# Films with (11-20) faces: band gap, ionisation energy and electron affinity

This page collects 7 films with (11-20) faces together with their band gap, ionisation energy and electron affinity, which we calculated with LAK using VASP. Before these calculations, all structures were relaxed with HSE06.

| crystal | crystal structure | film | band gap (eV) | ionisation energy (eV) | electron affinity (eV) |
|---|---|---|---|---|---|
| MgZn2P2(11-20) | P-3m1 | 9.8 Å | 1.143 | 4.9 | 3.748 |
| AlBN2(11-20) | R3m | 8.5 Å | 3.004 | 5.2 | 2.233 |
| ZnAlAsSe(11-20) | R3m | 8.0 Å | 2.458 | 5.9 | 3.462 |
| GaSiO3(11-20) | P-31m | 9.4 Å | 4.048 | 7.7 | 3.638 |
| ZnAlSbTe(11-20) | R3m | 6.5 Å | 0.904 | 5.3 | 4.348 |
| AlCdAsSe(11-20) | R3m | 6.2 Å | 1.458 | 5.6 | 4.148 |
| Hf2CN4(11-20) | P-3m1 | 8.8 Å | 2.261 | 5.2 | 2.966 |

Looking at the electron affinity, the values span from 2.233 eV for AlBN2(11-20) to 4.348 eV for ZnAlSbTe(11-20). As a rule of thumb for this table, a larger electron affinity goes along with a smaller band gap, though not in every case. The tendency does not hold for GaSiO3(11-20) and Hf2CN4(11-20). Although the electron affinity of GaSiO3(11-20) is larger (3.638 eV against 2.966 eV), its band gap is larger than that of Hf2CN4(11-20) (4.048 eV against 2.261 eV). If we separate out the 3 crystals that contain zinc, their mean electron affinity is 3.853 eV, against 3.246 eV for the remainder of the table.